The table lists the density of states near the Fermi level, maximum shift of a host atom and outward shift of the neighbours of 7 point defects in crystals that contain titanium, as calculated with PBE in VASP 6.6.1.

```
crystal      crystal structure                                                                                      defect  DOS within 0.4 eV of the Fermi level (states/eV per atom)  max. shift of a host atom (Å)  mean outward shift of neighbours (Å)
TiTa2NbAl12               Pmmm                                           Nb-on-Al antisite (site 5 of 6), cell of 32 atoms                                                       0.31                          0.062                                 0.020
TiNbSi4                   F222                                                                Ti vacancy, cell of 35 atoms                                                       0.33                          0.139                                −0.026
TiNb2CN2                 P-3m1                                                                Ti vacancy, cell of 23 atoms                                                       0.34                          0.095                                 0.085
Ti4CN3                  P4/mmm                                             C-on-N antisite (site 2 of 2), cell of 32 atoms                                                       0.36                          0.029                                −0.015
TiRu                 CsCl type                                                         Ti-on-Ru antisite, cell of 32 atoms                                                       0.48                          0.030                                 0.030
Ti3WSi4                   Pmm2  Si-on-Ti antisite (site 3 of 3), −0.5% biaxial strain in the (001) plane, cell of 32 atoms                                                       0.56                          0.111                                −0.021
TiW                       Cmmm                                                                 W vacancy, cell of 31 atoms                                                       1.33                          0.196                                −0.101
```

The outward shift of the neighbours is mostly smaller where the maximum shift of a host atom is larger. An exception is formed by the Ti vacancy in TiNb2CN2 and the C-on-N antisite in Ti4CN3: the maximum shift of a host atom of the Ti vacancy in TiNb2CN2 (0.095 Å) is larger than that of the C-on-N antisite in Ti4CN3 (0.029 Å), yet its outward shift of the neighbours (0.085 Å) is larger than that of the C-on-N antisite in Ti4CN3 (−0.015 Å).

When the 3 crystals that contain niobium are taken separately, their mean outward shift of the neighbours is 0.026 Å, against −0.027 Å for all others. Of all entries, the outward shift of the neighbours is largest for the Ti vacancy in TiNb2CN2 (0.085 Å) and smallest for the W vacancy in TiW (−0.101 Å).